### Drude plasma energy and lattice parameter a for a set of crystals with the Heusler structure that contain molybdenum

For 14 crystals with the Heusler structure that contain molybdenum, the Drude plasma energy and lattice parameter a were calculated with r2SCAN using the unnamed code. The results are given below.

\begin{tabular}{lrr}
\hline
crystal & Drude plasma energy (eV) & a (Å) \\
\hline
TaNbMo2 & 8.093 & 6.435 \\
Ti2AlMo & 3.553 & 6.334 \\
Ti2RuMo & 7.166 & 6.211 \\
TiTaMo2 & 7.836 & 6.375 \\
TaWMo2 & 7.423 & 6.371 \\
Ta2WMo & 7.938 & 6.442 \\
NbWMo2 & 7.590 & 6.372 \\
RuWMo2 & 7.514 & 6.252 \\
ZrNbMo2 & 8.063 & 6.542 \\
Ti2NiMo & 3.543 & 6.126 \\
TaW2Mo & 7.180 & 6.382 \\
AlRu2Mo & 3.877 & 6.080 \\
TiNbMo2 & 7.763 & 6.373 \\
Ti2CuMo & 4.611 & 6.196 \\
\hline
\end{tabular}

The highest Drude plasma energy in the table belongs to TaNbMo2, at 8.093 eV. The lowest Drude plasma energy belongs to Ti2NiMo, at 3.543 eV. In most cases, a larger lattice parameter a goes with a higher Drude plasma energy. The tendency does not hold for TaW2Mo and NbWMo2. The lattice parameter a of TaW2Mo is larger, 6.382 Å against 6.372 Å, but its Drude plasma energy, 7.180 eV, is lower than that of NbWMo2, 7.590 eV. The lattice parameter a of Ti2RuMo (6.211 Å) is close to that of Ti2CuMo (6.196 Å), whereas the Drude plasma energy differs markedly, at 7.166 eV and 4.611 eV.